### Table of net spin moment per atom, formation energy and volume per atom for crystals that contain nickel

Below you find the net spin moment per atom, formation energy and volume per atom of 11 crystals that contain nickel. None of these values were measured. They were calculated with PBE+U in VASP. Note the mean atomic mass in the table. It depends only on the formula and is not a calculation result.

```
crystal                net moment per atom (μB)  mean atomic mass (u)  formation energy (eV/atom)  volume per atom (Å³)
EuCoNiBi2 (P4/nmm)                          1.5                137.51                      -0.166                  22.5
GdZn2Al2Ni (Cmcm)                           1.2                 66.78                      -0.362                  17.2
MnNiAgF6 (P4_2nm)                           0.7                 37.28                      -2.248                  13.3
Ca3EuNi4Ge3 (Cmcm)                          0.6                 65.90                      -0.497                  20.0
VNiO3F2 (Cmcm)                              0.4                 27.95                      -1.989                  12.3
LiGaNiF6 (P-31c)                            0.2                 27.70                      -2.804                  10.8
Sr2NiGe2O7 (P2_12_12)                       0.2                 40.93                      -2.472                  15.3
Ba2Mn2NiF10 (C2/m)                          0.0                 42.21                      -3.326                  14.7
Zn2Ni2OF6 (Fd-3m)                           0.0                 34.38                      -2.191                  11.4
CsInNiF6 (Imma)                             0.0                 46.71                      -2.775                  17.7
Nb2Co2Ni2O9 (P-3c1)                         0.0                 37.67                      -2.103                  11.1
```

There is a tendency in the table. Crystals with a larger net spin moment per atom generally show a higher formation energy. It holds for most crystals, but not necessarily for all. Take LiGaNiF6 and Zn2Ni2OF6 as a counterexample. Their net spin moment per atom values are 0.2 μB and 0.0 μB. Their formation energy values are -2.804 eV/atom and -2.191 eV/atom. So LiGaNiF6 has the larger net spin moment per atom, but its formation energy is lower. Here is one more case that does not follow the tendency. It concerns Sr2NiGe2O7 and Nb2Co2Ni2O9. Sr2NiGe2O7 has a larger net spin moment per atom than Nb2Co2Ni2O9 (0.2 μB and 0.0 μB). But Sr2NiGe2O7 has a lower formation energy (-2.472 eV/atom and -2.103 eV/atom). The table contains 6 crystals that contain fluorine. For these, the mean net spin moment per atom comes to 0.2 μB. For all others it comes to 0.7 μB.

Not every crystal here has been made. Some exist only on paper, and calculations of this kind cannot tell us which ones can be.